Calculated minimum direct gap, ionisation energy and electron affinity for films that contain aluminium

The table holds the minimum direct gap, ionisation energy and electron affinity of 6 films that contain aluminium. All values are my own calculations with rVV10, run in Quantum ESPRESSO. Before these calculations I relaxed the structures with PBEsol.

| crystal | crystal structure | film | minimum direct gap (eV) | ionisation energy (eV) | electron affinity (eV) |
|---|---|---|---|---|---|
| AlN(10-10) | wurtzite | 10.8 Å | 2.664 | 5.8 | 3.2 |
| Al2InP3(100) | I-4m2 | 7.9 Å | 1.762 | 5.6 | 4.3 |
| AlAs(110) | – | 8 Å, As at the surface | 1.657 | 5.4 | 4.3 |
| Al2SbAs(110) | – | 8 Å, Sb at the surface | 0.927 | 4.8 | 4.3 |
| Al2CS(11-20) | R3m | 6.9 Å | 1.233 | 5.0 | 3.8 |
| Al2AsP(110) | – | 8 Å, P at the surface | 1.654 | 5.6 | 4.4 |

Where the minimum direct gap is larger, the ionisation energy tends to be higher too, with some exceptions. Compare AlAs(110) with Al2AsP(110): the first has the larger minimum direct gap (1.657 eV against 1.654 eV) and still the lower ionisation energy (5.4 eV against 5.6 eV). Of all entries, AlN(10-10) comes out with the largest minimum direct gap (2.664 eV), while Al2SbAs(110) has the smallest (0.927 eV).